# Crystals that contain cadmium compared by band gaps

Collected here are 12 crystals that contain cadmium together with their band gaps, as calculated in GPAW with PBE0@PBE. The calculations use crystal structures that had already been relaxed with another method, PBEsol. The mean atomic mass in the table is not a result of the calculations but follows directly from the formula.

| crystal | structure | mean atomic mass (u) | band gap (eV) |
|---|---|---|---|
| CdCN2 | R-3m | 38 | 4.30 |
| MgZn2CdS4 | Pm | 49 | 3.87 |
| MgZn2CdS4 | P3m1 | 49 | 3.48 |
| CdZnS2 | P6_3mc | 60 | 3.17 |
| Mg6Cd2Se3S5 | P3m1 | 48 | 3.02 |
| ZnCd3S4 | P-43m | 66 | 3.00 |
| NaLiCdSiO4 | Pmm2 | 29 | 2.62 |
| Zn2CdSe3 | P6_3mc | 80 | 2.49 |
| Zn2Cd2Te3S | Cm | 96 | 2.02 |
| Cd3HgSeS3 | P3m1 | 89 | 1.94 |
| CsKY2Cd2N4 | I-42m | 63 | 1.74 |
| CdPbSe2 | Pmn2_1 | 119 | 1.69 |

The band gap and the mean atomic mass largely run against each other: a larger band gap usually comes with a lower mean atomic mass. MgZn2CdS4 (Pm) and NaLiCdSiO4 provide a counterexample. The band gap of MgZn2CdS4 (Pm) is larger (3.87 eV against 2.62 eV), but the mean atomic mass of MgZn2CdS4 (Pm) is higher (49 u against 29 u). At 4.30 eV, the band gap of CdCN2 is the largest in the table. At the other end stands CdPbSe2, whose band gap of 1.69 eV is the smallest.